## Formation energy and band gap of crystals that contain scandium

Using VASP 6.6.1 with PBE, I obtained formation energy and band gap for 8 crystals that contain scandium. These are listed in the table. The mean atomic mass is given by the formula and was not part of the calculations. The results do not establish that all of these crystals can be made. Some of them are only known on paper.

```
crystal         structure  mean atomic mass (u)  formation energy (eV/atom)  band gap (eV)
LaScTe             P4/nmm                103.82                      -0.958          0.000
ScCoPd               Imma                 70.10                      -0.481          0.000
ScCd3            P6_3/mmc                 95.55                      -0.223          0.000
Sc2Ga2P3N          I4/mmm                 42.04                      -0.662          0.000
Sc7GaN8              C2/m                 31.03                      -1.653          0.218
BaSr3Sc2Nb2O12       P4mm                 43.40                      -3.081          0.757
ScGa2B3N6            P3m1                 25.07                      -0.491          1.365
Sc2Al2InN5             Cm                 32.87                      -1.072          1.650
```

Crystals with a larger band gap mostly have a lower mean atomic mass. An exception is BaSr3Sc2Nb2O12: its band gap (0.757 eV) is larger than that of Sc2Ga2P3N (0.000 eV), yet its mean atomic mass (43.40 u) is higher than that of Sc2Ga2P3N (42.04 u). The 4 crystals that contain nitrogen have a mean band gap of 0.808 eV. The others have a mean of 0.189 eV.